## Basal-plane Drude plasma energy, density of states near the Fermi level and basal-plane product of resistivity and mean free path of crystals of three elements

The table below lists the basal-plane Drude plasma energy, density of states near the Fermi level and basal-plane product of resistivity and mean free path of 9 crystals of three elements, all calculated with r2SCAN in the unnamed plane-wave code.

```
crystal   structure  basal-plane Drude plasma energy (eV)  DOS within 0.2 eV of the Fermi level (states/eV per atom)  basal-plane product of resistivity and mean free path (×10⁻¹⁶ Ω m²)
HfNbC           R3m                                  4.29                                                       0.62                                                                 12.5
In2Ni3Ag      P-6m2                                  3.77                                                       0.55                                                                 15.2
TiTaC2        P-6m2                                  3.73                                                       0.27                                                                 21.6
TiMoSi         P3m1                                  3.91                                                       0.54                                                                 13.5
NbSi2C3        P3m1                                  2.89                                                       0.45                                                                 15.9
TaAl2Ru       I-4m2                                  3.06                                                       0.41                                                                 27.4
CaRu2P2      I4/mmm                                  3.88                                                       0.25                                                                 21.5
TaNbB2        P-6m2                                  2.16                                                       0.13                                                                 57.5
Ta3AlRu2     P4/mmm                                  4.55                                                       0.60                                                                 10.6
```

HfNbC stands out with the highest density of states near the Fermi level, 0.62 states/eV per atom, whereas the lowest value, 0.13 states/eV per atom, is found for TaNbB2. The density of states near the Fermi level tends to run against the basal-plane product of resistivity and mean free path, being lower for most crystals whose basal-plane product of resistivity and mean free path is larger. TaAl2Ru and CaRu2P2 go against this tendency: with a basal-plane product of resistivity and mean free path of 27.4 ×10⁻¹⁶ Ω m², TaAl2Ru exceeds CaRu2P2 (21.5 ×10⁻¹⁶ Ω m²) in this respect, yet its density of states near the Fermi level, 0.41 states/eV per atom, is higher than that of CaRu2P2, 0.25 states/eV per atom.